Calculated volume per atom and formation energy of crystals of two elements

The table below lists the volume per atom and formation energy of 16 crystals of two elements, as calculated with PBEsol in VASP.

```
crystal  structure  volume per atom (Å³)  formation energy (eV/atom)
Cr2B        I4/mcm                  9.12                      -0.419
InF3         Fm-3m                  9.80                      -2.011
Co2Si       I4/mmm                 10.36                      -0.402
Cu8Ru       I4/mmm                 11.66                       0.138
Ni3Sn         Pmmn                 12.42                      -0.229
Ir9Mo        P-6m2                 14.22                      -0.003
TaSi2       P6_222                 14.32                      -0.580
Ru5Mo3         R32                 14.33                       0.130
Al3Rh       P4/mmm                 14.95                      -0.496
PdSe     NiAs type                 17.86                      -0.299
Nb3In        Pm-3n                 18.18                      -0.010
La2O3          R-3                 18.41                      -3.421
Au2S3         Fdd2                 20.13                       0.017
PtBi2         Pa-3                 25.32                      -0.243
EuPb3       P4/mmm                 28.47                      -0.463
GaSb11          Cm                 28.58                       0.028
```

When the formation energy is compared with the volume per atom across the table, no systematic trend emerges. A comparison of Nb3In and La2O3 shows that a similar volume per atom (18.18 Å³, 18.41 Å³) does not imply a similar formation energy (-0.010 eV/atom, -3.421 eV/atom).